**Results for crystals of space group R-3m: density of states near the Fermi level and degree of spin polarisation near the Fermi level**

This table holds calculated values of density of states near the Fermi level and degree of spin polarisation near the Fermi level for 12 crystals of space group R-3m. The calculations used LDA and were run in GPAW 26.7.0. Before these calculations, all structures were relaxed with a different method, PBE. The mean atomic mass is not a result of the calculations. It follows directly from the formula.

```json
[
  {"crystal": "Fe2Co4SiPb", "DOS within 0.2 eV of the Fermi level (states/eV per atom)": 0.683, "mean atomic mass (u)": 72.84, "degree of spin polarisation (%)": 24},
  {"crystal": "TaCrC2", "DOS within 0.2 eV of the Fermi level (states/eV per atom)": 0.694, "mean atomic mass (u)": 64.24, "degree of spin polarisation (%)": 33},
  {"crystal": "NbCrC2", "DOS within 0.2 eV of the Fermi level (states/eV per atom)": 0.756, "mean atomic mass (u)": 42.23, "degree of spin polarisation (%)": 35},
  {"crystal": "Lu2Al3Fe", "DOS within 0.2 eV of the Fermi level (states/eV per atom)": 0.848, "mean atomic mass (u)": 81.12, "degree of spin polarisation (%)": 23},
  {"crystal": "Y2Al3Fe", "DOS within 0.2 eV of the Fermi level (states/eV per atom)": 0.894, "mean atomic mass (u)": 52.43, "degree of spin polarisation (%)": 26},
  {"crystal": "Al2Cu3Ru3", "DOS within 0.2 eV of the Fermi level (states/eV per atom)": 0.944, "mean atomic mass (u)": 68.48, "degree of spin polarisation (%)": 16},
  {"crystal": "FePd", "DOS within 0.2 eV of the Fermi level (states/eV per atom)": 0.950, "mean atomic mass (u)": 81.13, "degree of spin polarisation (%)": 69},
  {"crystal": "La2Al3Fe", "DOS within 0.2 eV of the Fermi level (states/eV per atom)": 0.962, "mean atomic mass (u)": 69.10, "degree of spin polarisation (%)": 35},
  {"crystal": "FeNi", "DOS within 0.2 eV of the Fermi level (states/eV per atom)": 0.969, "mean atomic mass (u)": 57.27, "degree of spin polarisation (%)": 48},
  {"crystal": "CoCu", "DOS within 0.2 eV of the Fermi level (states/eV per atom)": 1.064, "mean atomic mass (u)": 61.24, "degree of spin polarisation (%)": 65},
  {"crystal": "NaVSe2", "DOS within 0.2 eV of the Fermi level (states/eV per atom)": 1.122, "mean atomic mass (u)": 57.97, "degree of spin polarisation (%)": 100},
  {"crystal": "NiPt", "DOS within 0.2 eV of the Fermi level (states/eV per atom)": 1.645, "mean atomic mass (u)": 126.89, "degree of spin polarisation (%)": 63}
]
```

Of all entries, NaVSe2 has the highest degree of spin polarisation near the Fermi level, 100 %, and Al2Cu3Ru3 the lowest, 16 %. Crystals with a higher degree of spin polarisation near the Fermi level mostly have a higher density of states near the Fermi level as well. TaCrC2 and Al2Cu3Ru3 go against this tendency. TaCrC2 has the higher degree of spin polarisation near the Fermi level (33 % against 16 %), yet its density of states near the Fermi level, 0.694 states/eV per atom, is lower than that of Al2Cu3Ru3, 0.944 states/eV per atom. Averaged over the 4 crystals that contain aluminium, the degree of spin polarisation near the Fermi level is 25 %. The remaining crystals average 55 %.